For 9 point defects in crystals that contain arsenic, we calculated the change in volume per atom, density of states near the Fermi level and substitution energy with PBE, using VASP 6.6.1. The results are given below.

```
crystal,crystal structure,defect,change in volume (%),DOS within 0.4 eV of the Fermi level (states/eV per atom),substitution energy (eV)
BaRu2As2,I4/mmm,"Si-doped, cell of 25 atoms",-0.6,0.41,0.189
Cu3AsSe4,I-42m,"W-doped, cell of 32 atoms",0.0,0.39,0.157
YCuAs2,P4/nmm,"Ga-doped, cell of 32 atoms",0.3,0.28,1.271
NbAs,WC type,"W-doped, cell of 36 atoms",-0.4,0.28,1.346
InPd5As,P4/mmm,"Sb-doped, cell of 28 atoms",1.8,0.24,0.235
Al2AsP,P-3m1,"Be-doped, cell of 48 atoms",-0.8,0.22,1.205
CuAsS,Pnma,"Co-doped, cell of 24 atoms",-1.0,0.19,0.425
MgCuAs,P4/nmm,"Be-doped, cell of 24 atoms",0.0,0.15,0.863
AlGaAsN,R3m,"S-doped, cell of 28 atoms",-0.5,0.10,-1.580
```

In this table, the density of states near the Fermi level and the change in volume per atom vary largely independently of each other. The change in volume per atom spans from -1.0 % for Co-doped CuAsS to 1.8 % for Sb-doped InPd5As. The defects carry no charge, and their energies assume exchange of atoms with the pure elements.